For 7 sheets that contain oxygen, the table gives the minimum direct gap, ionisation energy and electron affinity. These are calculated values, obtained with r2SCAN+D4 in VASP. Structures were relaxed with PBE+D3(BJ) first, and the properties were then calculated on those fixed structures with a different method.

```
crystal             form  minimum direct gap (eV)  ionisation energy (eV)  electron affinity (eV)
AlOF            2 layers                     6.51                     8.4                   1.878
MgH2O2          2 layers                     4.13                     4.8                   0.623
BiClO           2 layers                     3.63                     7.8                   4.713
CaCdH4O4        3 layers                     3.38                     4.8                   1.546
Bi4BrCl3O4  single layer                     3.11                     7.7                   4.614
SI2O6       single layer                     2.59                     7.7                   5.276
LiIO4           2 layers                     2.55                     8.8                   6.263
```

- The largest minimum direct gap in the table belongs to AlOF, at 6.51 eV. At the other end, LiIO4 has the smallest minimum direct gap, at 2.55 eV.
- As a rough rule in this set, the larger the minimum direct gap, the smaller the electron affinity, with some pairs breaking the pattern.
- Compare AlOF with MgH2O2. The minimum direct gap is 6.51 eV for AlOF and 4.13 eV for MgH2O2, so AlOF has the larger minimum direct gap. Even so, its electron affinity is larger: 1.878 eV against 0.623 eV.